The table brings together 11 crystals that contain silver and their formation energy and density, every figure the result of a calculation with PET-MAD-S 1.6+D3(BJ), run in UPET 0.3.1.

| crystal | structure | formation energy (eV/atom) | density (g/cm³) |
|---|---|---|---|
| AgAuIBr | P3m1 | -0.2534 | 7.33 |
| AgAu2PSe4 | I-42m | 0.0273 | 7.32 |
| AlCdAgHgTe4 | I-4 | -0.3860 | 6.15 |
| Ba2AgSb | Heusler | -0.8868 | 5.94 |
| Ag5Cl4F | I4/mmm | -0.7010 | 5.54 |
| InAgS2 | Pna2_1 | -0.6177 | 4.92 |
| La6Ag2SiGeS14 | P3 | -1.9071 | 4.89 |
| AlAgSeS | Cc | -0.8384 | 4.56 |
| MgAg2GeS4 | Ama2 | -0.6926 | 4.16 |
| NaAgCl2 | P4/nmm | -1.4171 | 3.95 |
| LiAgSb2F12 | R-3m | -2.4503 | 3.59 |

Where the density is higher, the formation energy is usually higher as well. The comparison of Ba2AgSb with MgAg2GeS4 goes against the trend. With 5.94 g/cm³ to 4.16 g/cm³, Ba2AgSb has the higher density, but with -0.8868 eV/atom to -0.6926 eV/atom, its formation energy is the lower of the two.